## Computed values of mean nearest-neighbour distance, electron affinity and minimum direct gap for films that contain cadmium

For 9 films that contain cadmium, the mean nearest-neighbour distance, electron affinity and minimum direct gap were calculated with LDA, using GPAW, and the results are collected in the following table.

| crystal | crystal structure | film | mean nearest-neighbour distance (Å) | electron affinity (eV) | minimum direct gap (eV) |
|---|---|---|---|---|---|
| Cd3Te2S(10-10) | – | 12 Å, S at the surface | 2.613 | 4.8 | 0.912 |
| CdSe(10-10) | – | 11 Å, Se at the surface | 2.552 | 4.7 | 1.044 |
| CdHgTeS(11-20) | P3m1 | 8.7 Å | 2.526 | 4.6 | 1.057 |
| Cd3Se2S(10-10) | – | 11 Å, S at the surface | 2.499 | 4.8 | 1.147 |
| CdTe(10-10) | – | 12 Å, Te at the surface | 2.737 | 4.3 | 1.164 |
| ZnCd2SeS2(010) | Cm | 4.0 Å | 2.310 | 3.9 | 2.082 |
| Zn2CdSe3(11-20) | P3m1 | 4.0 Å | 2.370 | 3.8 | 2.121 |
| ZnCdPF(11-20) | P-6m2 | 4.0 Å | 2.241 | 4.2 | 2.363 |
| CdF2(110) | fluorite | 11.2 Å | 2.251 | 4.8 | 3.095 |

Of the crystals listed, CdF2(110) has the largest minimum direct gap (3.095 eV), while Cd3Te2S(10-10) has the smallest minimum direct gap (0.912 eV). Crystals with a larger mean nearest-neighbour distance are generally found to have a smaller minimum direct gap, although the trend is not followed in every case.

Exceptions do occur. For CdTe(10-10), a mean nearest-neighbour distance of 2.737 Å is found together with a minimum direct gap of 1.164 eV, and for CdSe(10-10), a mean nearest-neighbour distance of 2.552 Å together with a minimum direct gap of 1.044 eV. Thus CdTe(10-10) has the larger mean nearest-neighbour distance, but its minimum direct gap is larger. Averaged over the 3 crystals that contain tellurium, the minimum direct gap comes to 1.044 eV, against 1.975 eV for the crystals that do not.